Calculated band gaps of crystals that contain oxygen

For this exercise we took 8 crystals that contain oxygen and calculated their band gaps with HSE06, using VASP. The results are in the table. The mean atomic mass depended only on the formula, so it was not part of the calculated results.

```
crystal,structure,band gap (eV),mean atomic mass (u)
LaLuO3,Pnma,6.4,72.38
LuVO4,I4_1/a,4.3,48.32
La2MgMnO6,R-3,3.9,45.31
Si2Bi2O7,Fd-3m,3.8,53.28
Be8S7O,Imm2,3.8,19.53
SnO2,Fd-3m,3.7,50.24
Ba2SO,Pnnm,3.1,80.68
ZnO,rock salt,2.7,40.69
```

We looked for a trend between the mean atomic mass and the band gap and did not find one in this table. Looking down the band gap column, we found the largest value for LaLuO3 (6.4 eV) and the smallest for ZnO (2.7 eV).